Calculations with r2SCAN in VASP 6.6.1 yield the mean nearest-neighbour distance, transverse speed of sound, lattice parameter c and minimum direct gap of 7 crystals of space group I-42d that contain sulfur, which the table collects.

| crystal | mean nearest-neighbour distance (Å) | transverse speed of sound (km/s) | c (Å) | minimum direct gap (eV) |
|---|---|---|---|---|
| SnS2 | 2.4111 | 1.537 | 9.8946 | 2.362 |
| InAgS2 | 2.5000 | 1.758 | 11.3327 | 0.809 |
| AgGaS2 | 2.3532 | 2.086 | 10.4035 | 1.540 |
| GeS2 | 2.2312 | 2.293 | 9.0379 | 3.183 |
| AlAgS2 | 2.3331 | 2.294 | 10.3400 | 2.518 |
| Mg2TeS | 2.5492 | 2.344 | 11.9933 | 3.117 |
| SiS2 | 2.1359 | 3.109 | 8.6952 | 3.706 |

No crystal here exceeds SiS2 in transverse speed of sound, and none falls below SnS2. A larger minimum direct gap is, for the most part, accompanied by a higher transverse speed of sound. The tendency does not hold for SnS2 and InAgS2. Although SnS2 has a larger minimum direct gap (2.362 eV, compared with 0.809 eV), its transverse speed of sound is lower: 1.537 km/s against 1.758 km/s.